Here we turn to 8 point defects in crystals that contain silicon. Their defect formation energy and gap between filled and empty levels, as listed in the table, come from calculations with PBE performed in Quantum ESPRESSO.

```
crystal	crystal structure	defect	defect formation energy (eV)	gap between filled and empty levels (eV)
SiS2	I-42d	Si vacancy, cell of 23 atoms	4.61	2.0
SiO2	C2/c	Li interstitial, cell of 25 atoms	2.36	0.0
Si4Sn	Cm	Sn interstitial, cell of 31 atoms	3.19	0.0
MgZnSi2N4	Pc	N vacancy (site 4 of 4), cell of 31 atoms	5.02	0.4
Sc2TiSiO7	Cm	O interstitial, cell of 34 atoms	1.06	3.7
Lu2TaNbSi4O16	P-4m2	Si vacancy (site 1 of 3), cell of 23 atoms	10.32	0.7
Si4GeC5	Cm	Ge-on-C antisite (site 5 of 5), cell of 30 atoms	3.93	0.9
Si3Ge	P2/m	Si interstitial, cell of 33 atoms	3.37	0.1
```

Across these crystals, defect formation energy and gap between filled and empty levels appear to vary independently of one another.

Defect energies in this section are for neutral defects, with atoms exchanged with the pure elements.